### Point defects in crystals that contain oxygen and their maximum atomic spin moment and maximum gap near the Fermi level

For 12 point defects in crystals that contain oxygen I have computed the maximum atomic spin moment and maximum gap near the Fermi level with LDA, using GPAW. The results are collected in the table below. The atomic positions and cell shapes are those obtained by an earlier relaxation with PBE.

```
crystal,crystal structure,defect,max. spin moment of an atom (μB),max. gap near the Fermi level (eV)
Sr2LaFeO6,R-3,"Ba-doped, cell of 30 atoms",2.4,0.482
WMoO6,P4mm,"W vacancy, cell of 31 atoms",1.1,1.258
CdSnO3,R-3,"Sn vacancy, cell of 29 atoms",0.5,0.291
SnO2,Cmmm,"Sn vacancy (site 2 of 2), −2.4% biaxial strain in the (110) plane, cell of 23 atoms",0.4,1.224
ZrHfO4,P-4m2,"Zr vacancy, +2.4% biaxial strain in the (001) plane, cell of 23 atoms",0.4,3.453
Au2O3,Fdd2,16.7% N,0.3,0.691
Al3GaO6,R3,"Ge-doped, cell of 40 atoms",0.2,3.075
Al2GaInO6,R3,"Pb-doped, cell of 40 atoms",0.2,1.363
Si2GeO6,C2,"Sb-doped, cell of 36 atoms",0.2,2.398
BiSbO4,C2/c,25% Pb,0.2,1.877
SiO2,P4_12_12,12.5% Sb,0.2,3.347
SiGeO4,I-4,"Ga-doped, cell of 30 atoms",0.1,4.096
```

There is a tendency, though not a strict one, for the maximum atomic spin moment to decrease as the maximum gap near the Fermi level increases. Consider the Zr vacancy in ZrHfO4 and Pb-doped Al2GaInO6. The maximum gap near the Fermi level is 3.453 eV for the Zr vacancy in ZrHfO4 and 1.363 eV for Pb-doped Al2GaInO6, so the Zr vacancy in ZrHfO4 has the larger maximum gap near the Fermi level. Its maximum atomic spin moment, however, is larger: 0.4 μB, as against 0.2 μB. The largest maximum gap near the Fermi level in the table belongs to Ga-doped SiGeO4 and the smallest to the Sn vacancy in CdSnO3. Averaged over the 3 crystals that contain silicon, the maximum gap near the Fermi level is 3.280 eV. For the remaining crystals the mean is 1.524 eV.